I calculated the bulk modulus and mean nearest-neighbour distance of 8 elemental crystals with WC, running SIESTA, and set out the values in the table below.

| crystal | bulk modulus (GPa) | mean nearest-neighbour distance (Å) |
|---|---|---|
| Fe (fcc) | 184.58 | 2.4182 |
| Te (P3_221) | 49.64 | 2.9900 |
| Al (P6_3/mmc) | 80.51 | 2.8333 |
| Ge (Pm-3m) | 72.84 | 2.6956 |
| Sr (bcc) | 15.27 | 3.9949 |
| Bi (Pm-3m) | 55.55 | 3.2339 |
| Nb (bcc) | 185.85 | 2.8433 |
| Pb (fcc) | 44.75 | 3.5195 |

I find that bulk modulus and mean nearest-neighbour distance tend to move in opposite directions: where the bulk modulus is higher, the mean nearest-neighbour distance is usually smaller. A counterexample: Nb (bulk modulus 185.85 GPa, mean nearest-neighbour distance 2.8433 Å) and Ge (bulk modulus 72.84 GPa, mean nearest-neighbour distance 2.6956 Å). The bulk modulus of Nb is higher, yet its mean nearest-neighbour distance is larger. The mean nearest-neighbour distance ranges from 2.4182 Å for Fe to 3.9949 Å for Sr.